The table lists the mean nearest-neighbour distance, maximum atomic spin moment and density of states near the Fermi level of 7 crystals that contain germanium. All values come from calculations with PBEsol in GPAW 26.7.0.

| crystal | structure | mean nearest-neighbour distance (Å) | max. spin moment of an atom (μB) | DOS within 0.2 eV of the Fermi level (states/eV per atom) |
|---|---|---|---|---|
| Nb3Co3SiGe2 | P-6 | 2.4382 | 0.16 | 0.874 |
| Co3W3SiGe2 | P-62m | 2.3870 | 0.56 | 1.093 |
| CoMoGe | P-62m | 2.4106 | 0.74 | 1.046 |
| Mn2SiGe | P2_1 | 2.3115 | 1.08 | 0.684 |
| Fe2SiGe | Pmn2_1 | 2.3196 | 1.40 | 0.813 |
| LuCrGe2 | Cmcm | 2.4695 | 1.67 | 0.729 |
| MnGe | P2_13 | 2.3883 | 1.90 | 0.709 |

At 1.90 μB, the maximum atomic spin moment of MnGe is the largest in the table. The smallest maximum atomic spin moment belongs to Nb3Co3SiGe2, with 0.16 μB. The maximum atomic spin moment and the density of states near the Fermi level mostly run in opposite directions: a larger maximum atomic spin moment usually comes with a lower density of states near the Fermi level.

One exception involves LuCrGe2 and Mn2SiGe. The maximum atomic spin moment of LuCrGe2 (1.67 μB) exceeds that of Mn2SiGe (1.08 μB), while its density of states near the Fermi level (0.729 states/eV per atom) is higher than that of Mn2SiGe (0.684 states/eV per atom). The mean maximum atomic spin moment is 0.49 μB for the 3 crystals that contain cobalt and 1.51 μB for all other entries.